Calculated values of maximum shift of a host atom and outward shift of the neighbours are tabulated for 13 point defects in crystals that contain germanium. The method is Tersoff and the program LAMMPS.

```
crystal  crystal structure                                                                                                 defect  max. shift of a host atom (Å)  mean outward shift of neighbours (Å)
SiGe5                 Imm2  Si-on-Ge antisite (next to 2 Ge and 2 Si), −0.75% biaxial strain in the (001) plane, cell of 54 atoms                            0.0                                -0.033
SiGe2                 C2/m                           Ge-on-Si antisite, +0.5% biaxial strain in the (001) plane, cell of 36 atoms                            0.0                                 0.033
Si5Ge7                  R3                                                             Si vacancy (site 3 of 5), cell of 23 atoms                            0.2                                 0.151
SiGe3                 Imm2                                            Si-on-Ge antisite (next to 2 Ge and 2 Si), cell of 32 atoms                            0.0                                -0.030
Si3Ge7                 R3m                                                             Ge vacancy (site 1 of 7), cell of 39 atoms                            2.6                                -0.665
Si3Ge5               P-42m                      Si vacancy (site 1 of 2), −1% biaxial strain in the (001) plane, cell of 31 atoms                            0.2                                 0.153
SiGe                    Cm                                                      Si-on-Ge antisite (site 1 of 6), cell of 36 atoms                            0.0                                -0.044
Si11Ge                Pmm2                                                             Si vacancy (site 3 of 7), cell of 23 atoms                            0.3                                 0.233
Si5Ge3                Amm2                                                             Si vacancy (site 2 of 4), cell of 31 atoms                            0.2                                 0.153
Si13Ge3                R3m                                                      Si-on-Ge antisite (site 3 of 3), cell of 32 atoms                            0.0                                -0.031
SiGe11                P3m1                                                     Si-on-Ge antisite (site 7 of 11), cell of 36 atoms                            0.0                                -0.034
SiGe7                 Amm2                                                                           Si vacancy, cell of 31 atoms                            0.1                                 0.143
Si5Ge2                R-3m                                                   Ge vacancy (next to 1 Ge and 3 Si), cell of 41 atoms                            0.6                                -0.141
```

The Si vacancy in Si11Ge has the largest outward shift of the neighbours in the table (0.233 Å) and the Ge vacancy in Si3Ge7 the smallest (-0.665 Å). No consistent trend connects the maximum shift of a host atom with the outward shift of the neighbours in the table.